**Crystals that contain lithium: density, formation energy and volume per atom**

Below are calculated density, formation energy and volume per atom for 18 crystals that contain lithium. Method: PET-OMAD-S, program: UPET. The mean atomic mass column isn't a calculated result. It follows directly from the formula. These results don't show whether each crystal can be made. Some have only been described on paper.

```
crystal	density (g/cm³)	formation energy (eV/atom)	mean atomic mass (u)	volume per atom (Å³)
LiH2N (Fddd)	1.2	-0.57	5.7	7.74
NaLi3H8N4 (I-4)	1.3	-0.54	6.7	8.86
Li7Mg (P-6m2)	0.7	-0.01	9.1	20.18
LiSi2C4 (Amm2)	2.2	0.39	15.9	12.11
LiAl2 (fluorite)	2.0	0.22	20.3	17.24
Li4TiS4 (I-42m)	1.9	-1.33	22.7	19.94
LiAgB2C2 (Imm2)	4.9	0.04	26.7	9.00
Li4ICl3 (Pm-3m)	2.8	-1.67	32.6	19.09
Li3PSe4 (I-42m)	3.4	-0.75	46.0	22.43
Li4Ga2CdPd (R3m)	5.4	-0.42	48.3	14.79
LiNb (Pmma)	4.9	0.52	49.9	16.90
LiGaSe2 (R3m)	4.3	-0.78	58.7	22.91
LiInSe (P4/mmm)	4.6	-0.48	66.9	24.40
LiLa (CsCl type)	4.3	0.09	72.9	27.86
Li3LaAg4 (Im-3m)	6.2	-0.02	73.9	19.77
Li2NbBiSe6 (R-3)	6.0	-0.51	79.0	22.03
Li2InIr (F-43m)	8.8	-0.25	80.2	15.14
LiPt7 (Fm-3m)	19.6	-0.25	171.6	14.54
```

Density and formation energy show no clear connection in this set of crystals.